For 11 crystals of space group Cm that contain carbon, the formation energy, density and mean nearest-neighbour distance given below were calculated with PBE in the unnamed code. The column of mean atomic mass is fixed by the composition and does not depend on the calculations.

\begin{tabular}{lrrrr}
\hline
crystal & formation energy (eV/atom) & density (g/cm³) & mean nearest-neighbour distance (Å) & mean atomic mass (u) \\
\hline
Na3LiC2O6 & -1.75 & 2.2 & 1.6214 & 16.3 \\
Si8SnC3 & 0.21 & 3.1 & 2.0582 & 31.6 \\
Si2GeC & 0.23 & 3.9 & 2.0739 & 35.2 \\
Si5Sn2C & 0.38 & 3.9 & 2.2037 & 48.7 \\
Si8GeSn2C5 & 0.43 & 3.9 & 2.0148 & 37.2 \\
Si2Ge2C & 0.32 & 4.1 & 2.1464 & 42.7 \\
GeC & 0.71 & 5.7 & 1.8154 & 42.3 \\
SiGe2Sn3C6 & 0.56 & 5.9 & 1.9939 & 50.1 \\
Nb2V2CN3 & -0.87 & 7.1 & 2.0556 & 42.7 \\
GePb2C & 0.88 & 8.5 & 2.4365 & 124.8 \\
W5Mo2C7 & -0.21 & 13.5 & 2.2010 & 85.4 \\
\hline
\end{tabular}

No crystal in the table exceeds W5Mo2C7 in density, at 13.5 g/cm³, and none falls below Na3LiC2O6, at 2.2 g/cm³. Ordered by density, the crystals fall roughly into the same order of mean atomic mass. Compared with Si5Sn2C, GeC has a higher density (5.7 g/cm³ against 3.9 g/cm³) but a lower mean atomic mass (42.3 u against 48.7 u), contrary to the trend. The volume per atom of Si5Sn2C is 20.58 Å³, against 12.31 Å³ for GeC. This larger volume more than offsets the heavier atoms of Si5Sn2C, so Si5Sn2C is the less dense of the two, density being mean atomic mass over volume per atom. Averaged over the 6 crystals that contain silicon, the density is 4.1 g/cm³, against 7.4 g/cm³ for the rest.